The table below lists the surface energy, band gap and density of states near the Fermi level of 8 films that contain lead, all calculated with r2SCAN in the unnamed code.

\begin{tabular}{lrrrrr}
\hline
crystal & crystal structure & film & surface energy (J/m²) & band gap (eV) & DOS within 0.2 eV of the Fermi level (states/eV per atom) \\
\hline
PbBi(110) & P4/mmm & 5.0 Å & 0.23 & 0.00 & 0.44 \\
NaPb3(111) & Cu3Au type & 14.0 Å & 0.34 & 0.00 & 0.39 \\
YPb3(111) & Cu3Au type & 14.1 Å & 0.42 & 0.00 & 0.55 \\
SiSn2Pb(11-20) & R3m & 6.7 Å & 0.69 & 0.00 & 0.52 \\
YScPb(100) & I4/mmm & 4.5 Å & 1.17 & 0.00 & 1.49 \\
RhPb(10-10) & P6/mmm & 16.4 Å & 1.13 & 0.00 & 0.48 \\
Si3Sn2Pb3(11-20) & P3m1 & 6.6 Å & 0.25 & 0.00 & 0.26 \\
ThPb(11-20) & R-3m & 5.2 Å & 0.93 & 0.00 & 0.89 \\
\hline
\end{tabular}

A higher surface energy usually goes together with a higher density of states near the Fermi level in this table. The comparison of RhPb(10-10) with YPb3(111) runs against this pattern. Although RhPb(10-10) has a higher surface energy (1.13 J/m² versus 0.42 J/m²), its density of states near the Fermi level of 0.48 states/eV per atom is lower than that of YPb3(111) (0.55 states/eV per atom).